### Elastic constant C33, elastic constant C13 and elastic constant C11 across crystals that contain tellurium

This table gives elastic constant C33, elastic constant C13 and elastic constant C11 for 10 crystals that contain tellurium. Calculations done in LAMMPS at the Stillinger-Weber level.

\begin{tabular}{lrrrr}
\hline
crystal & structure & C33 (GPa) & C13 (GPa) & C11 (GPa) \\
\hline
Hg3Te2S & I-4m2 & 65 & 41.26 & 70.90 \\
ZnCd2HgTe4 & P3m1 & 71 & 30.14 & 75.14 \\
Zn3Cd2Te5 & R3m & 75 & 31.60 & 84.47 \\
Zn4HgTe5 & R3m & 76 & 34.42 & 78.79 \\
Cd4Te2SeS & P3m1 & 90 & 29.36 & 81.21 \\
ZnHg3Te2S2 & P3m1 & 92 & 42.05 & 77.02 \\
Cd5Te2Se2S & R3m & 92 & 29.54 & 83.16 \\
ZnCdHg2Te2S2 & P3m1 & 93 & 39.17 & 81.89 \\
Zn2TeSe & I-42d & 109 & 59.18 & 106.49 \\
Zn3Cd2Te2S3 & R3m & 117 & 50.38 & 139.94 \\
\hline
\end{tabular}

Crystals with a higher elastic constant C11 mostly have a higher elastic constant C33 too. Not without exceptions. Compare Zn3Cd2Te5 and ZnHg3Te2S2. Zn3Cd2Te5 has the higher elastic constant C11, 84.47 GPa against 77.02 GPa. But its elastic constant C33 is lower, 75 GPa against 92 GPa. Elastic constant C11 runs from 70.90 GPa for Hg3Te2S up to 139.94 GPa for Zn3Cd2Te2S3.

Whether each of these crystals can be made is open. These calculations don't answer it, and some crystals exist only on paper.